## Calculated density, minimum direct gap and lattice parameter a of crystals of space group P3m1 that contain nitrogen

Each row of the table is one of 19 crystals of space group P3m1 that contain nitrogen. The columns give the density, minimum direct gap and lattice parameter a. All entries were obtained with rSCAN in VASP 6.6.1.

| crystal | density (g/cm³) | minimum direct gap (eV) | a (Å) |
|---|---|---|---|
| Ga3InN4 | 6.4 | 1.08 | 3.271 |
| ScAlInN3 | 5.9 | 2.66 | 3.124 |
| AlIn2N3 | 6.0 | 0.74 | 3.387 |
| ScAlN2 | 3.4 | 3.55 | 3.318 |
| ScGaInN3 | 6.7 | 2.22 | 3.172 |
| Y3Al2BN6 | 4.2 | 2.30 | 3.399 |
| Ga3AsN4 | 5.7 | 0.68 | 3.202 |
| Al2GaN3 | 4.3 | 3.57 | 3.117 |
| ScAl2InN4 | 4.4 | 2.15 | 3.307 |
| Sc3Al2BN6 | 3.3 | 3.04 | 3.245 |
| AlBN2 | 3.3 | 5.72 | 2.853 |
| InAlN2 | 5.5 | 1.41 | 3.307 |
| YScInN3 | 6.3 | 2.40 | 3.335 |
| ZnSiN2 | 4.8 | 1.21 | 3.041 |
| GaIn2N3 | 6.7 | 0.27 | 3.417 |
| ScIn2N3 | 5.8 | 1.03 | 3.543 |
| GaAlN2 | 4.8 | 3.42 | 3.141 |
| AlGaInN3 | 5.7 | 1.13 | 3.266 |
| HgSiPN | 6.6 | 0.34 | 3.600 |

The density and the minimum direct gap tend to move in opposite directions. This holds for most entries. Compare ScGaInN3 with Ga3AsN4. ScGaInN3 has the higher density of the two, 6.7 g/cm³ against 5.7 g/cm³. Its minimum direct gap is still larger, 2.22 eV against 0.68 eV. This pair is an exception. Limitation: the calculations say nothing about whether the crystals can be made. Some exist only on paper.